Calculated minimum direct gap, formation energy and volume per atom of crystals of three elements

Calculations with LDA in SIESTA give the minimum direct gap, formation energy and volume per atom of the 7 crystals of three elements listed in the table below. The mean atomic mass in the table is not a result of the calculations. It follows directly from the formula.

| crystal | minimum direct gap (eV) | formation energy (eV/atom) | volume per atom (Å³) | mean atomic mass (u) |
|---|---|---|---|---|
| Ge3SnTe4 (Cm) | 0.353 | -0.150 | 27.500 | 105.88 |
| Ga3InTe4 (P3m1) | 0.168 | -0.283 | 30.432 | 104.30 |
| Ga3AsP2 (I-4m2) | 1.351 | -0.368 | 20.770 | 57.67 |
| GaAlP2 (P-4m2) | 1.542 | -0.503 | 20.035 | 39.66 |
| YGaN2 (R-3m) | 2.083 | -1.354 | 11.602 | 46.66 |
| Mg6SeS5 (P-62m) | 3.025 | -1.623 | 17.733 | 32.09 |
| SrW2O6 (C2/m) | 1.211 | -2.806 | 13.476 | 61.25 |

Of all the crystals in the table, Ga3InTe4 has the largest volume per atom, 30.432 Å³, and YGaN2 the smallest, 11.602 Å³. On the whole, the formation energy is higher where the volume per atom is larger. This is a tendency, not a strict law. Ga3InTe4 is an exception: its volume per atom is larger than that of Ge3SnTe4 (30.432 Å³ against 27.500 Å³), yet its formation energy is lower, -0.283 eV/atom against -0.150 eV/atom.